**A look at mean nearest-neighbour distance and surface energy in films that contain carbon**

Each of the 14 films that contain carbon in this table comes with its mean nearest-neighbour distance and surface energy, as calculated with MACE-MPA-0 in MACE.

```
crystal	crystal structure	film	mean nearest-neighbour distance (Å)	surface energy (J/m²)
BC2N(110)	P222_1	12.8 Å	1.49	2.204
YC2(001)	I4/mmm	15.4 Å	1.68	1.483
PaC2(001)	I4/mmm	9.1 Å	1.69	1.869
LuNi2B2C(100)	I4/mmm	5.1 Å	1.83	2.080
CsCN(010)	Amm2	11.5 Å	1.88	0.183
TaSiC2(11-20)	P6_3mc	4.8 Å	1.89	1.776
Ga2CO(11-20)	R3m	4.9 Å	1.92	0.929
Ti2CO2(100)	I-4m2	4.9 Å	1.96	1.275
Nb2Cr2CN(010)	P2_1/m	7.6 Å	2.01	2.608
TaVC(11-20)	P3m1	7.5 Å	2.05	3.018
HfTa2V2C5(010)	Imm2	4.4 Å	2.08	1.904
Sc2CO(11-20)	P-6m2	7.5 Å	2.10	1.400
In2CO(11-20)	P3m1	5.6 Å	2.14	0.922
WC(10-10)	NiAs type	10.1 Å	2.17	3.176
```

In this set, the surface energy does not follow the mean nearest-neighbour distance in any obvious way.